Formation energy, density and volume per atom calculated for crystals that contain tellurium

The following table reports calculated formation energy, density and volume per atom for 10 crystals that contain tellurium, obtained with r2SCAN+rVV10 in VASP. The mean atomic mass listed in the table is not a calculated quantity but follows directly from the chemical formula.

| crystal | structure | mean atomic mass (u) | formation energy (eV/atom) | density (g/cm³) | volume per atom (Å³) |
|---|---|---|---|---|---|
| GeSb2Te4 | I-4m2 | 118.1 | 0.005 | 6.26 | 31.315 |
| WMoTe4 | P-6m2 | 131.7 | -0.188 | 8.49 | 25.773 |
| InGeSbTe4 | R3m | 117.1 | -0.190 | 6.39 | 30.425 |
| GeSnTeSe | Pmc2_1 | 99.5 | -0.237 | 5.93 | 27.877 |
| ReMoTe2S2 | P3m1 | 100.2 | -0.347 | 7.87 | 21.142 |
| PbTe | NiAs type | 167.4 | -0.464 | 8.01 | 34.691 |
| WMoTeSe3 | P-3m1 | 107.4 | -0.523 | 8.13 | 21.930 |
| WMoTeSeS2 | P3m1 | 91.7 | -0.692 | 7.47 | 20.384 |
| HfSnTe2Se2 | P3m1 | 118.4 | -0.751 | 6.79 | 28.952 |
| TaWTeS3 | P3m1 | 98.1 | -0.865 | 7.95 | 20.490 |

A larger volume per atom is, for most of the crystals, accompanied by a higher mean atomic mass. Comparing InGeSbTe4 and WMoTe4 shows a deviation from this behaviour, since InGeSbTe4 combines a larger volume per atom (30.425 Å³ against 25.773 Å³) with a mean atomic mass that is lower (117.1 u against 131.7 u). For the 3 crystals that contain sulfur, we obtain a mean volume per atom of 20.672 Å³, while the rest average 28.709 Å³.